The table covers 10 crystals that contain osmium. Each row gives the mean nearest-neighbour distance, degree of spin polarisation near the Fermi level and density of states near the Fermi level as calculated with PBEsol in the unnamed plane-wave code.

| crystal | mean nearest-neighbour distance (Å) | degree of spin polarisation (%) | DOS within 0.2 eV of the Fermi level (states/eV per atom) |
|---|---|---|---|
| Ba2AlOsO6 (Fm-3m) | 2.120 | 17.17 | 0.3 |
| SrMnOsO4 (I4mm) | 1.979 | 6.64 | 0.4 |
| Na2OsBr6 (Fm-3m) | 2.705 | 85.94 | 0.5 |
| Tl2OsBr6 (Fm-3m) | 2.707 | 90.88 | 0.5 |
| K2OsBr6 (Fm-3m) | 2.725 | 95.80 | 0.5 |
| Rb2OsBr6 (Fm-3m) | 2.739 | 98.25 | 0.6 |
| MnCoOsSi (F-43m) | 2.492 | 98.30 | 0.6 |
| HoOs2Ge2 (I4/mmm) | 2.591 | 52.13 | 1.3 |
| HoOs2Sn2 (I4/mmm) | 2.746 | 46.72 | 1.5 |
| HoOs2Pb2 (I4/mmm) | 2.801 | 54.72 | 2.0 |

There is a tendency for the density of states near the Fermi level to be higher where the mean nearest-neighbour distance is larger. K2OsBr6 has a larger mean nearest-neighbour distance than HoOs2Ge2 (2.725 Å vs. 2.591 Å), yet the density of states near the Fermi level of K2OsBr6 is lower: 0.5 states/eV per atom vs. 1.3 states/eV per atom. The trend also fails for Tl2OsBr6 and MnCoOsSi. For Tl2OsBr6 the mean nearest-neighbour distance is 2.707 Å, against 2.492 Å for MnCoOsSi, so its mean nearest-neighbour distance is larger. Its density of states near the Fermi level, however, is lower: 0.5 states/eV per atom compared with 0.6 states/eV per atom. Of all entries, HoOs2Pb2 has the highest density of states near the Fermi level (2.0 states/eV per atom), while the density of states near the Fermi level of Ba2AlOsO6 is lowest (0.3 states/eV per atom). Compare K2OsBr6 and HoOs2Sn2: almost equal in mean nearest-neighbour distance (2.725 Å vs. 2.746 Å), yet the density of states near the Fermi level differs clearly (0.5 states/eV per atom vs. 1.5 states/eV per atom). Split the table into the 3 crystals that contain holmium and the others: the mean density of states near the Fermi level is 1.6 states/eV per atom for the first group and 0.5 states/eV per atom for the second.